Calculated maximum gap near the Fermi level and change in volume per atom, point defects in crystals that contain tellurium

The table lists maximum gap near the Fermi level and change in volume per atom for 14 point defects in crystals that contain tellurium. We compute all values with rVV10 in the unnamed code.

| crystal | crystal structure | defect | max. gap near the Fermi level (eV) | change in volume (%) |
|---|---|---|---|---|
| Sb2Te3 | R-3m | Nb-doped, cell of 35 atoms | 0.21 | −0.77 |
| MoTe2 | P6_3/mmc | Hf-doped, cell of 24 atoms | 0.22 | 1.66 |
| SnPbTeSe | R3m | Bi-doped, cell of 28 atoms | 0.28 | −0.53 |
| Ge2Sb2Te5 | P-3m1 | Si-doped, cell of 36 atoms | 0.28 | −1.57 |
| GeSb2Te4 | R3m | Na-doped, cell of 49 atoms | 0.29 | 0.07 |
| GeBi2Te4 | R-3m | 25% Hg | 0.31 | −1.56 |
| WMo3Te8 | P-6m2 | Sb-doped, cell of 36 atoms | 0.37 | −0.68 |
| Ga4Te3S | Cm | Si-doped, cell of 32 atoms | 0.39 | −0.09 |
| ScGe2SbTe5 | P3m1 | 12.5% Li | 0.57 | −0.45 |
| YGe2SbTe5 | P3m1 | 25% Pb | 0.57 | 1.04 |
| W2Mo2TeSe7 | Cm | Bi-doped, cell of 48 atoms | 0.62 | 0.27 |
| BiTeF | P6_3mc | As-doped, cell of 24 atoms | 0.63 | −3.12 |
| WTe2 | P6_3/mmc | 5.56% Ti | 0.68 | 0.02 |
| W4Te3Se5 | Cm | Nb-doped, cell of 24 atoms | 0.71 | 0.59 |

In this table the change in volume per atom and the maximum gap near the Fermi level show no clear relation. The maximum gap near the Fermi level is largest for Nb-doped W4Te3Se5 (0.71 eV) and smallest for Nb-doped Sb2Te3 (0.21 eV).